Crystals of space group P3m1 that contain nitrogen, calculated lattice parameter a, basal-plane phonon-limited electron mobility at 300 K and transverse speed of sound

For 11 crystals of space group P3m1 that contain nitrogen we calculated the lattice parameter a, basal-plane phonon-limited electron mobility at 300 K and transverse speed of sound with PBEsol in Quantum ESPRESSO 7.5. The values are set out in the following table. Mobilities combine HSE06 bands (VASP) with GGA electron–phonon couplings (Quantum ESPRESSO).

| crystal | a (Å) | basal-plane phonon-limited electron mobility at 300 K (cm²/(V s)) | transverse speed of sound (km/s) |
|---|---|---|---|
| YInN2 | 3.708 | 895.3 | 2.444 |
| YAlN2 | 3.444 | 397.1 | 3.179 |
| AlIn2N3 | 3.388 | 1545.8 | 3.260 |
| Sc2AlN3 | 3.305 | 21.3 | 3.914 |
| YScInN3 | 3.319 | 180.1 | 4.037 |
| MgGeN2 | 3.209 | 630.9 | 4.056 |
| ScAl2N3 | 3.193 | 50.4 | 4.266 |
| ZnSiN2 | 3.041 | 485.2 | 4.428 |
| Al2GaN3 | 3.125 | 475.4 | 5.171 |
| AlBPN | 3.155 | 285.3 | 6.189 |
| AlBN2 | 2.851 | 97.4 | 6.571 |

There is a general tendency for the lattice parameter a to be smaller where the transverse speed of sound is higher. AlBPN and ZnSiN2 are an exception: the transverse speed of sound of AlBPN is higher (6.189 km/s against 4.428 km/s), but its lattice parameter a of 3.155 Å is larger than that of ZnSiN2 (3.041 Å). Of the crystals listed, AlBN2 has the highest transverse speed of sound (6.571 km/s) and YInN2 the lowest (2.444 km/s). Splitting the table, the 3 crystals that contain yttrium give a mean transverse speed of sound of 3.220 km/s and the others 4.732 km/s.